Calculated values of the maximum gap near the Fermi level and distance to the site's neighbours are reported for 21 barium-doped crystals that contain oxygen. All calculations were performed with the unnamed plane-wave code at the r2SCAN level.

| crystal | crystal structure | defect | max. gap near the Fermi level (eV) | mean distance to neighbours (Å) |
|---|---|---|---|---|
| SrTiO3 | I4/mcm | Ba-doped, cell of 40 atoms | 1.6 | 2.345 |
| HfSiO4 | I4_1/amd | Ba-doped, cell of 48 atoms | 5.3 | 2.479 |
| MgO2 | Pa-3 | Ba-doped, cell of 48 atoms | 4.0 | 2.539 |
| Sr2GeO4 | Ama2 | Ba-doped, cell of 28 atoms | 4.0 | 2.545 |
| ZrO2 | P4_2/nmc | Ba-doped, cell of 48 atoms | 4.3 | 2.582 |
| YTaO4 | C2/c | Ba-doped, cell of 24 atoms | 3.6 | 2.605 |
| Sr2ScBiO6 | R-3 | Ba-doped, cell of 40 atoms | 2.6 | 2.642 |
| SrSiO3 | cubic perovskite | Ba-doped, cell of 40 atoms | 3.6 | 2.643 |
| CaWO4 | I4_1/a | Ba-doped, cell of 24 atoms | 4.7 | 2.649 |
| KPd2O3 | R-3m | Ba-doped, cell of 48 atoms | 0.4 | 2.692 |
| SrMoO4 | I4_1/a | Ba-doped, cell of 48 atoms | 4.2 | 2.701 |
| Y2Si2O7 | P2_1/m | Ba-doped, cell of 44 atoms | 5.1 | 2.749 |
| KCaCO3F | P-6m2 | Ba-doped, cell of 28 atoms | 4.7 | 2.757 |
| LaYO3 | P-3m1 | Ba-doped, cell of 30 atoms | 4.0 | 2.765 |
| K2Ge2Pb2O7 | P-3 | Ba-doped, cell of 39 atoms | 3.4 | 2.767 |
| LaTaO4 | Cmc2_1 | Ba-doped, cell of 24 atoms | 3.4 | 2.810 |
| KLiTaNbO6 | R3 | Ba-doped, cell of 40 atoms | 2.7 | 2.812 |
| LaN3O6 | R3m | Ba-doped, cell of 50 atoms | 2.6 | 2.814 |
| KNbO3 | P4mm | Ba-doped, cell of 40 atoms | 2.1 | 2.818 |
| K2NbSbO6 | Pmm2 | Ba-doped, cell of 40 atoms | 1.0 | 2.823 |
| SrHfO3 | I4/mcm | Ba-doped, cell of 40 atoms | 4.6 | 2.828 |

Among the crystals listed, Ba-doped HfSiO4 exhibits the largest maximum gap near the Fermi level, at 5.3 eV, while Ba-doped KPd2O3 exhibits the smallest, at 0.4 eV. The maximum gap near the Fermi level and the distance to the site's neighbours of the listed crystals do not appear to be correlated in any clear way. The 3 crystals that contain niobium show a mean maximum gap near the Fermi level of 1.9 eV, compared with 3.7 eV for the remaining ones.